### The band gap and transverse speed of sound of crystals of space group R3m from calculation

The table lists the band gap and transverse speed of sound of 14 crystals of space group R3m, calculated with PBEsol in CP2K 2026.2. Unlike the other columns, the mean atomic mass comes from the formula, not from the calculations.

| crystal | band gap (eV) | mean atomic mass (u) | transverse speed of sound (km/s) |
|---|---|---|---|
| AlBAsN | 0.2 | 31.68 | 4.918 |
| RbClO3 | 4.8 | 33.78 | 1.874 |
| KNbO3 | 2.1 | 36.00 | 2.846 |
| GaBAsP | 0.6 | 46.61 | 4.027 |
| K4CdAsP | 0.7 | 53.53 | 1.814 |
| In2Ni3PBr | 0.0 | 73.80 | 2.277 |
| Ge4TeSe3 | 0.2 | 81.88 | 2.254 |
| GaAlSb2 | 0.2 | 85.06 | 2.484 |
| Ge4Te3Se | 0.2 | 94.04 | 2.213 |
| ZnCd4Te5 | 0.5 | 115.30 | 1.668 |
| BiSb6As | 0.0 | 126.81 | 1.892 |
| HgZnTe2 | 0.0 | 130.29 | 1.583 |
| CdPbTeSe | 0.0 | 131.55 | 1.700 |
| HgCdTe2 | 0.0 | 142.05 | 1.414 |

The transverse speed of sound broadly decreases as the mean atomic mass increases across the table. GaAlSb2 is an exception: its mean atomic mass is higher than that of RbClO3 (85.06 u against 33.78 u), yet its transverse speed of sound is higher (2.484 km/s against 1.874 km/s). The same irregularity appears for Ge4Te3Se relative to K4CdAsP: a higher mean atomic mass of 94.04 u, compared with 53.53 u, goes with a higher transverse speed of sound of 2.213 km/s, compared with 1.814 km/s. Splitting the table into the 4 crystals that contain arsenic and the rest gives a mean transverse speed of sound of 3.163 km/s for the first group and 2.031 km/s for the second. At the top of the transverse speed of sound scale stands AlBAsN with 4.918 km/s, at the bottom HgCdTe2 with 1.414 km/s.

Not all of these crystals need be realizable, since calculations of this kind do not address synthesis, and some exist only on paper.